## Computed lattice parameter c and transverse speed of sound for a set of crystals of space group R32 that contain tungsten

Using the unnamed code at the r2SCAN level, the lattice parameter c and transverse speed of sound were computed for 8 crystals of space group R32 that contain tungsten, and the table below reports them.

```
crystal   c (Å)  transverse speed of sound (km/s)
Ta2WN3    8.613                               3.8
TaW2N3    8.626                               3.6
W5Mo3     8.735                               2.8
Nb3Al2W3  8.752                               2.8
Ti3Al2W3  8.587                               2.7
Ta3Al2W3  8.748                               2.5
Nb3W5     8.883                               2.2
Ti3W5     8.901                               1.8
```

For most pairs of crystals in the table, the one whose lattice parameter c is larger has the lower transverse speed of sound. A counterexample appears with TaW2N3 and Ti3Al2W3: with 8.626 Å against 8.587 Å, TaW2N3 has the larger lattice parameter c, and still its transverse speed of sound is higher, at 3.6 km/s compared with 2.7 km/s. The 3 crystals that contain tantalum have a mean lattice parameter c of 8.662 Å, while the remaining crystals average 8.772 Å.